Density, band gap and volume per atom across crystals that contain hydrogen

This table brings together 15 crystals that contain hydrogen and reports their density, band gap and volume per atom, which we compute with r2SCAN in the unnamed code. The mean atomic mass does not come from the calculations but follows directly from the formula.

| crystal | structure | density (g/cm³) | band gap (eV) | volume per atom (Å³) | mean atomic mass (u) |
|---|---|---|---|---|---|
| B5H9 | I4mm | 0.7 | 6.13 | 10.0 | 5 |
| KB3H8 | Cmcm | 1.1 | 6.22 | 9.7 | 7 |
| H5ClO2 | P2_1/c | 1.6 | 5.90 | 9.7 | 9 |
| MgH2 | fluorite | 1.7 | 0.00 | 8.8 | 9 |
| KH3O2 | P2_1/c | 2.0 | 5.21 | 10.2 | 12 |
| SrAl2H2 | P-3m1 | 2.8 | 0.00 | 16.7 | 29 |
| H2CI2 | Fmm2 | 3.7 | 3.21 | 23.8 | 54 |
| CsH | R3m | 4.0 | 3.21 | 27.8 | 67 |
| TiH | P6/mmm | 4.3 | 0.00 | 9.4 | 24 |
| LaH3O3 | P6_3/m | 4.4 | 4.28 | 10.2 | 27 |
| TiH | rock salt | 4.5 | 0.00 | 9.1 | 24 |
| Ti3H2 | P-3m1 | 4.5 | 0.00 | 10.7 | 29 |
| LaH3 | Fm-3m | 5.4 | 0.13 | 10.8 | 35 |
| SnH2 | cubic Laves | 5.6 | 0.00 | 11.9 | 40 |
| HfH3 | P6_3/mmc | 9.7 | 0.00 | 7.8 | 45 |

The density ranges from 0.7 g/cm³ for B5H9 to 9.7 g/cm³ for HfH3. Crystals with a higher density tend to have a higher mean atomic mass as well. One exception involves TiH (rock salt) and H2CI2. Although TiH (rock salt) has the higher density, with 4.5 g/cm³ against 3.7 g/cm³, its mean atomic mass of 24 u is lower than that of H2CI2, 54 u. H2CI2 has heavier atoms than TiH (rock salt) and is still the less dense crystal. Each atom occupies 23.8 Å³ on average, compared with 9.1 Å³, and this accounts for the difference.